### Point defects in crystals that contain tin compared by change in volume per atom and distance to the site's neighbours

The following table gives calculated values of change in volume per atom and distance to the site's neighbours for 12 point defects in crystals that contain tin. All values were obtained with MACE-MPA-0 in MACE.

```
crystal,crystal structure,defect,change in volume (%),mean distance to neighbours (Å)
Ba2TaSnO6,P4/mmm,12.5% K,-2.458,3.00
Sn4TeS7,R3m,"Bi-doped, cell of 24 atoms",3.000,2.85
Si3Sn,R3m,16.7% Bi,10.655,2.71
Ge2SnPb,P-4m2,6.25% P,-0.497,2.65
Cs4Au7Sn2,R-3m,"Al-doped, cell of 26 atoms",-2.297,2.64
PtSn3P2,P1,8.33% Ge,0.647,2.62
SiGe2Sn,P3m1,"Nb-doped, +2% biaxial strain in the (0001) plane, cell of 36 atoms",0.152,2.54
Sn5C3,P-43m,"Ga-doped, cell of 32 atoms",-1.804,2.54
SrSnP,P4/nmm,25% Sb,0.638,2.46
Ba2TiSnO6,Fm-3m,"Ni-doped, cell of 40 atoms",1.315,2.09
SnO2,P4_2/mnm,"N-doped, cell of 24 atoms",0.240,2.06
Si4SnC5,Cm,"N-doped, cell of 30 atoms",-0.585,1.85
```

The distance to the site's neighbours ranges from 1.85 Å for N-doped Si4SnC5 to 3.00 Å for Ba2TaSnO6 with 12.5% K. Within this set of crystals, the change in volume per atom does not appear to depend on the distance to the site's neighbours in any systematic way.